# Summary of density and volume per atom across crystals of space group I4/mmm

Entries: 8 crystals of space group I4/mmm. Columns: density and volume per atom, as calculated with HSE06 in the unnamed code. The atomic mass column is taken from the formula and was not calculated.

```
crystal	mean atomic mass (u)	density (g/cm³)	volume per atom (Å³)
TaVGe	101.5	10.54	15.994
Co2NiPt5	144.0	16.79	14.242
AuPd3	129.1	13.73	15.608
HfCo2Ge2	88.3	10.42	14.081
NbPd7	104.7	11.54	15.070
SrPd2Ge2	89.1	7.41	19.973
ScCu3	58.9	6.79	14.395
TaAl5Pt2	88.3	9.57	15.321
```

Knowing the density of a crystal here says little about its volume per atom. The density follows from two numbers, the mean atomic mass in u and the volume per atom in Å³. Their ratio times 1.6605 is the density in g/cm³. The volume per atom spans 14.081 Å³ (HfCo2Ge2) to 19.973 Å³ (SrPd2Ge2). Crystals that contain palladium, 3 in all, show a mean volume per atom of 16.884 Å³. For the others the mean is 14.807 Å³.